A table of crystals that contain lead with their density, mean nearest-neighbour distance and formation energy

This table holds calculated density, mean nearest-neighbour distance and formation energy for 14 crystals that contain lead. The method was PBEsol, run in SIESTA. Bear in mind that the mean atomic mass is not a computed value. The formula fixes it.

| crystal | density (g/cm³) | mean nearest-neighbour distance (Å) | formation energy (eV/atom) | mean atomic mass (u) |
|---|---|---|---|---|
| CuPbH4 (P4/mmm) | 7.886 | 1.880 | 0.3998 | 45.8 |
| Sr2NbPbO6 (P4/mmm) | 6.411 | 2.213 | -2.4158 | 57.1 |
| BaTiSnPbO6 (P4/nmm) | 7.638 | 2.146 | -2.4171 | 60.7 |
| ZnPdPb2O6 (R3) | 8.993 | 2.081 | -0.9130 | 68.2 |
| Na2MgPb (P6_3/mmc) | 4.024 | 3.135 | -0.1457 | 69.4 |
| Si4Ge6SnPb (P1) | 4.964 | 2.446 | 0.0994 | 72.8 |
| CaMg2Pb (P4/mmm) | 4.507 | 3.184 | -0.1498 | 74.0 |
| BaTa2PbO6 (P4/mmm) | 9.961 | 2.196 | -2.6817 | 80.2 |
| ZnCoCu4Pb2Se8 (Amm2) | 6.274 | 2.424 | -0.1492 | 89.0 |
| Si3Ge4Sn8Pb (P3m1) | 5.391 | 2.607 | 0.1719 | 95.7 |
| SnPbSeS (C2) | 6.847 | 2.925 | -0.5931 | 109.2 |
| SiGe3Pb2 (P3m1) | 6.437 | 2.595 | 0.3136 | 110.1 |
| SnPbSe2 (R-3m) | 7.232 | 3.013 | -0.5415 | 121.0 |
| Sn2PbTe2Se (P3m1) | 7.011 | 3.099 | -0.3993 | 129.8 |

The highest density belongs to BaTa2PbO6, with 9.961 g/cm³. The lowest density belongs to Na2MgPb, with 4.024 g/cm³. Crystals with a larger mean nearest-neighbour distance tend to have a lower density. The rule is not strict. SnPbSe2 is an exception. Its mean nearest-neighbour distance is larger than that of ZnCoCu4Pb2Se8 (3.013 Å against 2.424 Å). Yet its density is higher: 7.232 g/cm³ against 6.274 g/cm³.